Computed values of volume per atom and Poisson's ratio for crystals that contain manganese

I used SevenNet 0.13.0 with SevenNet-l3i5 to calculate the volume per atom and Poisson's ratio for 12 crystals that contain manganese. The table gives the values I obtained.

```
crystal	volume per atom (Å³)	Poisson's ratio
MnCoPd3Pt3 (P-4m2)	14.947	0.3304
Hf5MnAs4 (C2/m)	18.344	0.3335
Mg2MnZnO4 (P4mm)	10.236	0.2898
HfMnO3 (R-3)	12.475	0.3427
TaMnAlIr (F-43m)	14.455	0.4462
Mn4ZnCdS8 (F-43m)	17.521	0.3977
Mn2CoO3 (P-3m1)	10.914	0.3257
MnCoNi6 (Pmm2)	10.954	0.3118
MnNi (CsCl type)	12.415	0.3306
NbMnGaCo (F-43m)	13.442	0.4380
MnCoB8 (P2/m)	7.298	0.2644
Mn3FeCo4P4 (Pm)	11.203	0.3041
```

Crystals with a larger volume per atom mostly have a higher Poisson's ratio as well, though this is a tendency and not a strict rule. I noticed at least one case that does not fit. With 14.947 Å³, the volume per atom of MnCoPd3Pt3 is larger than the 12.475 Å³ of HfMnO3, but the Poisson's ratio of MnCoPd3Pt3 is lower, at 0.3304 against 0.3427. The Poisson's ratio ranges from 0.2644 for MnCoB8 to 0.4462 for TaMnAlIr. I should point out that these calculations cannot tell whether every one of these crystals can be made. Some of them exist only on paper.